We calculated the minimum direct gap and effective electron mass of 9 crystals that contain hafnium with PBEsol in SIESTA and give the results in the table. All structures used here come from an earlier relaxation with r2SCAN. The column for mean atomic mass is taken from the formula alone.

```
crystal,minimum direct gap (eV),mean atomic mass (u),electron mass (mₑ)
ZrHf2SiO8 (C222),3.83,50,0.74
ZrHfPb2O6 (Pmm2),2.38,78,0.32
HfPbO3 (cubic perovskite),2.38,87,0.26
Ba3HfSnO7 (I4mm),2.96,68,0.50
Hf3Si3N8 (Imm2),2.02,52,0.62
Ba3HfTi2O9 (Pmm2),2.49,55,0.73
ZrHfO4 (Pmmn),4.13,56,0.91
NaLiSc2Hf4O12 (Pm),4.00,51,1.66
Ba3HfTi2O9 (Amm2),2.87,55,0.80
```

- The largest minimum direct gap in the set belongs to ZrHfO4 at 4.13 eV, the smallest to Hf3Si3N8 at 2.02 eV.
- In most cases a crystal whose effective electron mass is larger than another's also has a minimum direct gap that is larger.
- One case against the tendency: Ba3HfTi2O9 (Pmm2) has an effective electron mass of 0.73 mₑ and Ba3HfSnO7 one of 0.50 mₑ, but the minimum direct gap of Ba3HfTi2O9 (Pmm2) (2.49 eV) is smaller than that of Ba3HfSnO7 (2.96 eV).
- A similar effective electron mass does not mean a similar minimum direct gap: ZrHf2SiO8 and Ba3HfTi2O9 (Pmm2) have effective electron masses of 0.74 mₑ and 0.73 mₑ but minimum direct gaps of 3.83 eV and 2.49 eV.